# Point defects in crystals that contain boron: maximum shift of a host atom, outward shift of the neighbours and gap between filled and empty levels

The table lists the maximum shift of a host atom, outward shift of the neighbours and gap between filled and empty levels of 13 point defects in crystals that contain boron. All values were calculated with PBEsol in GPAW 26.7.0.

\begin{tabular}{lrrrrr}
\hline
crystal & crystal structure & defect & max. shift of a host atom (Å) & mean outward shift of neighbours (Å) & gap between filled and empty levels (eV) \\
\hline
K3Na3B2S6 & P-1 & B-on-S antisite (site 1 of 3), cell of 28 atoms & 0.855 & 0.23 & 0.57 \\
B6SeC3S2 & – & Se-on-S antisite, sheet, cell of 36 atoms & 0.043 & 0.03 & 0.94 \\
Al2GaBAs4 & Cm & Al vacancy (site 2 of 2), cell of 31 atoms & 0.504 & -0.27 & 0.00 \\
Al3BAs4 & R3m & As-on-B antisite, cell of 32 atoms & 0.363 & 0.29 & 0.00 \\
AlBN2 & P3m1 & B-on-Al antisite (site 2 of 2), −2\% biaxial strain in the (0001) plane, cell of 32 atoms & 0.268 & -0.19 & 3.41 \\
BP & Imm2 & B-on-P antisite, −1.2\% biaxial strain in the (110) plane, cell of 32 atoms & 0.141 & -0.14 & 0.00 \\
B2SbAs & P-4m2 & As-on-B antisite, cell of 32 atoms & 0.470 & 0.34 & 0.00 \\
B3SbAs2 & P3m1 & Sb-on-As antisite (site 1 of 2), cell of 24 atoms & 0.142 & 0.11 & 0.63 \\
B2PN & P3m1 & P vacancy, cell of 35 atoms & 0.381 & -0.22 & 0.47 \\
B3SbAsP & P3m1 & B vacancy (next to 1 As and 3 P), cell of 23 atoms & 0.093 & 0.04 & 0.00 \\
B6P & R-3m & P vacancy, cell of 27 atoms & 0.029 & 0.03 & 0.00 \\
Al2B3N5 & C2 & N vacancy (site 1 of 3), cell of 29 atoms & 0.415 & 0.05 & 0.15 \\
BN & – & N-on-B antisite, sheet, cell of 32 atoms & 0.088 & -0.05 & 3.17 \\
\hline
\end{tabular}

Consider the 4 crystals that contain nitrogen. Their gap between filled and empty levels averages 1.80 eV. For all other crystals, the average is 0.24 eV. The outward shift of the neighbours does not follow the gap between filled and empty levels in any clear way. Neither rises nor falls with the other.